Exercise: effective electron mass and band gap for a set of crystals of three elements

The effective electron mass and band gap of 15 crystals of three elements appear in the table that follows. They come from calculations with PBE, carried out in VASP. All geometries were taken from earlier relaxations with r2SCAN. The mean atomic mass is simply worked out from the formula, and so stands apart from the calculated values. With PBE, the calculated band gaps are generally smaller than measured ones.

```
crystal                    electron mass (mₑ)  band gap (eV)  mean atomic mass (u)
Au2PbO4 (I4_1/a)                        1.224           0.46                  95.0
CaMg3Te8 (R-3)                          0.558           1.25                  94.5
Zn4Te3Se (I-42m)                        0.087           1.15                  90.4
BaAu2O4 (I4_1/a)                        2.049           1.50                  85.0
CaAu2O4 (I4_1/a)                        2.774           1.69                  71.1
AlIn3N4 (Pc)                            0.079           0.47                  53.4
La2Ti2O7 (Cmc2_1)                       1.504           2.86                  44.1
AlInO3 (P6_3/mmc)                       0.274           2.38                  38.0
SrTiO3 (cubic perovskite)               0.561           1.82                  36.7
CaZn2O3 (I4/mmm)                        0.202           1.13                  36.5
SnSiO4 (Pnc2)                           0.282           2.64                  35.1
Si3SnO8 (P2)                            0.368           3.91                  27.6
SiGeO4 (P321)                           0.575           3.94                  27.5
Mg4ZnO5 (C2/m)                          0.331           3.59                  24.3
Mg6ZnO7 (R-3m)                          0.433           3.57                  23.1
```

Setting the effective electron mass against the mean atomic mass, we find no consistent pattern in these crystals. The largest effective electron mass in the table belongs to CaAu2O4, at 2.774 mₑ, and the smallest to AlIn3N4, at 0.079 mₑ. Although CaMg3Te8 and SrTiO3 share practically the same effective electron mass (0.558 mₑ, 0.561 mₑ), their mean atomic masses of 94.5 u and 36.7 u are clearly apart.